# Lattice parameter c and bulk modulus of crystals of the NiAs type

The lattice parameter c and bulk modulus shown here were calculated for 19 crystals of the NiAs type with UPET at the PET-MAD-S 1.6 level.

| crystal | c (Å) | bulk modulus (GPa) |
|---|---|---|
| SiC | 4.759 | 251.41 |
| AlN | 4.856 | 248.18 |
| TaC | 5.512 | 244.46 |
| NbC | 5.529 | 304.25 |
| ZrN | 5.575 | 241.84 |
| HfC | 5.769 | 196.77 |
| SiGe | 5.977 | 84.10 |
| YN | 5.981 | 147.46 |
| AlAs | 5.998 | 89.83 |
| NbS | 6.682 | 165.10 |
| NbP | 6.688 | 170.67 |
| InAs | 6.806 | 66.84 |
| LuS | 6.814 | 101.86 |
| GeSn | 6.889 | 55.43 |
| CdTe | 7.147 | 50.29 |
| NaBr | 7.466 | 20.91 |
| ThBi | 7.736 | 51.82 |
| AlCu | 8.071 | 106.70 |
| LaBi | 8.324 | 39.69 |

No crystal in the table exceeds the bulk modulus of NbC, 304.25 GPa, and none falls below that of NaBr, 20.91 GPa. For most crystals, the higher the bulk modulus, the smaller the lattice parameter c. Compare NbP and SiGe. With 170.67 GPa, the bulk modulus of NbP is higher than the 84.10 GPa of SiGe, yet its lattice parameter c, 6.688 Å, is larger than 5.977 Å.